## Crystals that contain silver: effective electron mass and band gap

Calculated values of effective electron mass and band gap are given below for 7 crystals that contain silver. All were obtained with AM05 using VASP 6.6.1. The geometries used here had been relaxed with r2SCAN.

\begin{tabular}{lrrr}
\hline
crystal & structure & electron mass (mₑ) & band gap (eV) \\
\hline
LiScAg2Cl6 & Fm-3m & 0.3 & 1.6 \\
MgAg2SnS4 & I-42m & 0.1 & 0.6 \\
Ag2SiTe3 & Cmc2\_1 & 0.1 & 0.4 \\
TlAgS & Pnma & 0.3 & 0.4 \\
Ag3AsO3 & R3c & 1.0 & 1.8 \\
TlAgTe & Pnma & 0.2 & 0.5 \\
Ag3PS3 & R3c & 0.4 & 1.2 \\
\hline
\end{tabular}

The band gap is mostly larger where the effective electron mass is larger. An exception is formed by TlAgS and MgAg2SnS4: the effective electron mass of TlAgS (0.3 mₑ) is larger than that of MgAg2SnS4 (0.1 mₑ), yet its band gap (0.4 eV) is smaller than that of MgAg2SnS4 (0.6 eV).